## Crystals that contain iron: Poisson's ratio, bulk modulus and longitudinal speed of sound

Each of the 9 crystals that contain iron in the table was calculated with PET-OMat-S in UPET, and the columns give the Poisson's ratio, bulk modulus and longitudinal speed of sound that came out.

```
crystal     structure  Poisson's ratio  bulk modulus (GPa)  longitudinal speed of sound (km/s)
Fe2PI            R-3m           0.1186               41.50                                 3.8
Mn2Fe3Co         P3m1           0.2169              166.81                                 6.0
TaFe2B4          Immm           0.2204              261.90                                 7.4
Mn2Fe2CoNi       P4mm           0.2472              100.83                                 4.8
MnFeNi5Ir        Pmm2           0.2670              172.93                                 5.3
FeCoB2           Pbcm           0.2924              270.17                                 7.9
Zr2FeNi3         R-3m           0.3002              127.06                                 5.0
FeSi2        fluorite           0.3239              123.42                                 6.3
FeSe         wurtzite           0.4484               33.90                                 2.7
```

Taken side by side, the Poisson's ratio and the bulk modulus of these crystals scatter without a clear pattern. Among these crystals, Fe2PI has the lowest Poisson's ratio, 0.1186, while FeSe has the highest Poisson's ratio, 0.4484.